The table below lists the shear modulus and bulk modulus of 16 crystals that contain titanium, calculated with MACE-MPA-0 in MACE 0.3.16. The column for mean atomic mass is computed from the formula of each crystal and is independent of the method used.

```
crystal     structure  shear modulus (GPa)  bulk modulus (GPa)  mean atomic mass (u)
TiAlIr2        P4/mmm                94.80               261.0                   115
HfTiZnPd         P4mm                26.18               105.8                   100
Hf5TiC2N4       P-3m1               159.48               267.5                    85
Hf2TiWC4         C2/m               205.78               310.5                    80
TiCo2Ag        P4/mmm                75.33               171.6                    68
TiSnPb2O6        P4mm                31.40                75.8                    68
Ti2Zn        P6_3/mmc                57.91               110.8                    54
Ti4AlGa3         Pmmm                70.95               122.7                    53
TiTaO4         P2_1/c                83.09               228.9                    49
ZrTi3Al3Ga         Pm                64.72               116.9                    48
LiTiSnBiO6         R3                51.75               109.8                    48
K8TiPbO8           P1                14.13                33.9                    39
Sr2TiCrO6      P4/mmm                87.97               158.1                    37
Ti2GeSnO8        Pmmm               101.48               193.7                    35
TiAl6Co         P-6m2                51.27               119.0                    34
MgTi4CdO8       F-43m                35.41               156.9                    33
```

A higher shear modulus mostly goes together with a higher bulk modulus in this table. One departure from the trend concerns Ti2Zn and MgTi4CdO8. With a shear modulus of 57.91 GPa, Ti2Zn lies above MgTi4CdO8 at 35.41 GPa, but its bulk modulus, 110.8 GPa, is lower than that of MgTi4CdO8, 156.9 GPa. The mean bulk modulus is 227.9 GPa for the 3 crystals that contain hafnium and 143.0 GPa for all other crystals in the table.